### Log entry: densities of states near the Fermi level of crystals that contain zinc

I calculated the densities of states near the Fermi level of 8 crystals that contain zinc with r2SCAN in VASP, and the table below lists the results. Geometries: relaxed earlier with LDA, then kept fixed for these calculations. The mean atomic mass is fixed by the formula, so it is not part of the calculated results.

```
crystal            mean atomic mass (u)  DOS within 0.2 eV of the Fermi level (states/eV per atom)
Mn6ZnGaN2 (Fm-3m)                    49                                                      0.694
ZnCuO2 (P-4m2)                       40                                                      0.563
SrZn2Ag2 (I4/mmm)                    87                                                      0.431
La2ZnAg4Pb (R-3m)                   123                                                      0.381
ZnCu2SnO4 (P-3m1)                    47                                                      0.356
MgZnCu (Imma)                        51                                                      0.216
La2ZnGaAg4 (R-3m)                   106                                                      0.491
HfZn6W (P4/mmm)                      94                                                      0.263
```

There is no clear trend linking the density of states near the Fermi level to the mean atomic mass across these rows. Of all rows, Mn6ZnGaN2 shows the highest density of states near the Fermi level, at 0.694 states/eV per atom. The lowest density of states near the Fermi level belongs to MgZnCu, at 0.216 states/eV per atom.